The following 9 crystals of space group P-4m2 were calculated with PET-OMat-S in UPET 0.3.1, and the table reports their density, elastic constant C12, Young's modulus and elastic constant C33.

| crystal | density (g/cm³) | C12 (GPa) | Young's modulus (GPa) | C33 (GPa) |
|---|---|---|---|---|
| ZnHgSe2 | 6.51 | 24.08 | 51 | 64.5 |
| InB3P4 | 3.86 | 47.43 | 169 | 206.7 |
| Ti4Ni3P8 | 5.03 | 92.39 | 194 | 213.1 |
| InAlN2 | 5.37 | 50.00 | 205 | 212.4 |
| Zn4TeSeS2 | 4.75 | 23.29 | 70 | 78.4 |
| MnFeNi3Pd3 | 9.60 | 140.84 | 183 | 221.0 |
| ScAl5N6 | 3.24 | 45.64 | 243 | 271.4 |
| Y2O3 | 4.73 | 99.60 | 146 | 219.1 |
| Lu2FeRuSi2 | 8.80 | 63.60 | 146 | 148.6 |

Crystals with a higher Young's modulus tend to have a higher elastic constant C33 as well, although the trend is not without exceptions. InAlN2 and MnFeNi3Pd3 run counter to this tendency. InAlN2 has the higher Young's modulus of the two, 205 GPa against 183 GPa, but a lower elastic constant C33, 212.4 GPa against 221.0 GPa. The Young's moduli range from 51 GPa for ZnHgSe2 to 243 GPa for ScAl5N6.